Results for crystals of four elements: transverse speed of sound, formation energy, longitudinal speed of sound and maximum zone-centre phonon frequency without LO shift

This table contains transverse speed of sound, formation energy, longitudinal speed of sound and maximum zone-centre phonon frequency without LO shift of 12 crystals of four elements. The values come from MACE-MPA-0 calculations run in MACE.

<table>
<tr><th>crystal</th><th>structure</th><th>transverse speed of sound (km/s)</th><th>formation energy (eV/atom)</th><th>longitudinal speed of sound (km/s)</th><th>max. phonon at Γ, no LO shift (cm⁻¹)</th></tr>
<tr><td>TiSiSn2O8</td><td>Cmm2</td><td>4.4</td><td>-2.337</td><td>7.86</td><td>788.7</td></tr>
<tr><td>MgHfB2O6</td><td>R-3</td><td>3.8</td><td>-3.015</td><td>6.68</td><td>1189.0</td></tr>
<tr><td>Ba2ScTaO6</td><td>P4/mmm</td><td>3.6</td><td>-3.275</td><td>6.27</td><td>732.1</td></tr>
<tr><td>Lu2ScAlO6</td><td>C2/m</td><td>2.2</td><td>-3.546</td><td>5.39</td><td>691.1</td></tr>
<tr><td>Fe3CoNiPt</td><td>P4mm</td><td>2.6</td><td>-0.058</td><td>5.14</td><td>230.7</td></tr>
<tr><td>Al3CuP2Te2</td><td>P-4m2</td><td>2.7</td><td>-0.454</td><td>5.12</td><td>378.0</td></tr>
<tr><td>Hf2InCuO6</td><td>R3</td><td>2.5</td><td>-2.605</td><td>5.01</td><td>615.3</td></tr>
<tr><td>TlSn2SbO6</td><td>Amm2</td><td>2.6</td><td>-1.451</td><td>4.75</td><td>636.2</td></tr>
<tr><td>Zn4B3SbO10</td><td>Cm</td><td>2.5</td><td>-1.918</td><td>4.71</td><td>1324.7</td></tr>
<tr><td>MnFeNiPt</td><td>R3m</td><td>2.3</td><td>-0.007</td><td>4.27</td><td>253.3</td></tr>
<tr><td>GaInCdS4</td><td>P222</td><td>2.1</td><td>-0.634</td><td>3.89</td><td>308.4</td></tr>
<tr><td>GaIn4Sb4N</td><td>Cm</td><td>1.8</td><td>-0.005</td><td>3.54</td><td>474.2</td></tr>
</table>

The maximum zone-centre phonon frequency without LO shift ranges from 230.7 cm⁻¹ for Fe3CoNiPt to 1324.7 cm⁻¹ for Zn4B3SbO10. Crystals with a higher formation energy tend to have a lower maximum zone-centre phonon frequency without LO shift. The tendency does not hold for Zn4B3SbO10 compared with Lu2ScAlO6. With formation energy values of -1.918 eV/atom and -3.546 eV/atom, their maximum zone-centre phonon frequencies without LO shift are 1324.7 cm⁻¹ and 691.1 cm⁻¹, so the maximum zone-centre phonon frequency without LO shift of Zn4B3SbO10 is higher. Likewise, GaIn4Sb4N has a higher formation energy than Fe3CoNiPt (-0.005 eV/atom against -0.058 eV/atom) and yet a maximum zone-centre phonon frequency without LO shift that is higher (474.2 cm⁻¹ against 230.7 cm⁻¹). Of the crystals listed, 7 contain oxygen. Their mean maximum zone-centre phonon frequency without LO shift is 853.9 cm⁻¹, against 328.9 cm⁻¹ for the others.

Some of these crystals exist only on paper, and calculations of this kind cannot show whether all of them can be made.